Here we look at 10 crystals of space group Pm-3m. Their volume per atom and density were calculated in the unnamed plane-wave code with PBEsol, and the table below shows the results. The mean atomic mass in the table is not a result of the calculations, since it follows directly from the chemical formula.

```
crystal	mean atomic mass (u)	volume per atom (Å³)	density (g/cm³)
Na	22.99	38.68	0.99
Sc	44.96	24.64	3.03
Ti3AlN	36.92	13.64	4.49
Sr3AsN	70.36	25.62	4.56
Sr3SbN	79.73	27.02	4.90
Sr3BiN	97.17	27.65	5.84
In	114.82	27.39	6.96
Fe	55.84	12.63	7.34
Fe3PtN	75.32	10.94	11.43
Pt	195.08	17.33	18.71
```

- The density is highest for Pt, at 18.71 g/cm³, and lowest for Na, at 0.99 g/cm³.
- On the whole, the mean atomic mass rises along with the density: where the density is higher, the mean atomic mass is usually higher too.
- Not every pair follows the trend. Compare Fe and Sr3SbN: the density is 7.34 g/cm³ for Fe and 4.90 g/cm³ for Sr3SbN, while the mean atomic mass is 55.84 u and 79.73 u, so here the mean atomic mass is lower for the crystal whose density is higher.
- It may seem surprising that Sr3SbN is less dense than Fe while having heavier atoms. The explanation is the volume per atom, which is 27.02 Å³ for Sr3SbN and only 12.63 Å³ for Fe. Density is mass over volume per atom, and the extra room more than makes up for the heavier atoms.
- Consider the series Sr3AsN 4.56 g/cm³, Sr3SbN 4.90 g/cm³, Sr3BiN 5.84 g/cm³, in which a single element is replaced by the next one down its group. The density grows at each step.